Calculations with MS2 in GPAW gave the band gaps of 12 crystals of three elements. The table shows the results. All structures were first relaxed with HSE06. The calculations here used those structures. Unlike the other columns, the mean atomic mass is not computed. It is fixed by the formula.

| crystal | structure | band gap (eV) | mean atomic mass (u) |
|---|---|---|---|
| Sc2Ge2O7 | C2/m | 4.9 | 32 |
| KTaO3 | R-3 | 4.8 | 54 |
| ZrSnO4 | I4_1/a | 3.7 | 46 |
| BaZrO3 | cubic perovskite | 3.5 | 55 |
| Sc2Sn2O7 | C2/m | 3.3 | 40 |
| NaAlTe2 | I-42d | 2.9 | 76 |
| TiSnO4 | I-4m2 | 2.9 | 38 |
| YBiO3 | P3m1 | 2.7 | 69 |
| KTaO3 | Cmmm | 2.4 | 54 |
| AlAgTe2 | I-42d | 1.6 | 98 |
| LaNbS4 | C2/c | 0.7 | 60 |
| AlAuTe2 | I-42d | 0.7 | 120 |

The mean band gap is 3.5 eV for the 8 crystals that contain oxygen. It is 1.5 eV for the remaining ones. Crystals with a larger band gap mostly have a lower mean atomic mass. KTaO3 (R-3) and TiSnO4 break the pattern. The band gap is 4.8 eV for KTaO3 (R-3) and 2.9 eV for TiSnO4. The mean atomic mass is 54 u for KTaO3 (R-3) and 38 u for TiSnO4, so that of KTaO3 (R-3) is higher. NaAlTe2 likewise goes against the tendency when set beside KTaO3 (Cmmm). Its band gap of 2.9 eV exceeds the 2.4 eV of KTaO3 (Cmmm). However, the mean atomic mass of NaAlTe2 is higher: 76 u, against 54 u for KTaO3 (Cmmm).